The table lists the density and effective electron mass of 9 crystals that contain tellurium, calculated with r2SCAN+D4 in VASP 6.6.1.

| crystal | density (g/cm³) | electron mass (mₑ) |
|---|---|---|
| BaLiLaTeO6 (F-43m) | 6.7 | 1.605 |
| La2Te2S (R-3m) | 5.2 | 0.606 |
| SiTeS (Ima2) | 3.4 | 0.546 |
| Sb2TeSeS (Pm) | 5.7 | 0.442 |
| BaLaAgTeO6 (F-43m) | 7.0 | 0.414 |
| BiTeI (P6_3mc) | 6.6 | 0.348 |
| Ga4TeSeS2 (P3m1) | 4.7 | 0.199 |
| Sb2Te2Se (R3m) | 6.2 | 0.115 |
| CdTe (zinc blende) | 5.7 | 0.091 |

No clear relation between effective electron mass and density is apparent in this set.